## Table of work function and density of states near the Fermi level for films that contain calcium

Calculations with LDA in VASP gave the work function and density of states near the Fermi level of 7 films that contain calcium. The table shows the results. All structures were first relaxed with r2SCAN. The calculations here used those structures.

| crystal | crystal structure | film | work function (eV) | DOS within 0.2 eV of the Fermi level (states/eV per atom) |
|---|---|---|---|---|
| CaSiGe(11-20) | R3m | 5.8 Å | 3.8 | 0.79 |
| CaPd2Ge2(100) | I4/mmm | 4.3 Å | 4.3 | 0.72 |
| CaNiGe(100) | P4/nmm | 6.2 Å | 3.4 | 0.69 |
| CaBi2(001) | Cmcm | 11.3 Å | 4.1 | 0.69 |
| Ca2GeSn(010) | Amm2 | 9.3 Å | 3.6 | 0.65 |
| CaN2(100) | I4/mmm | 7.1 Å | 2.8 | 0.48 |
| Ca2N(11-20) | R-3m | 8.9 Å | 2.5 | 0.36 |

The smallest work function belongs to Ca2N(11-20) (2.5 eV). The largest belongs to CaPd2Ge2(100) (4.3 eV). Crystals with a larger work function mostly have a higher density of states near the Fermi level as well. CaPd2Ge2(100) and CaSiGe(11-20) go against this trend. CaPd2Ge2(100) has the larger work function of the two, 4.3 eV against 3.8 eV. Yet its density of states near the Fermi level is lower: 0.72 states/eV per atom against 0.79 states/eV per atom. The mean work function is 3.8 eV for the 4 crystals that contain germanium. It is 3.1 eV for the remaining ones.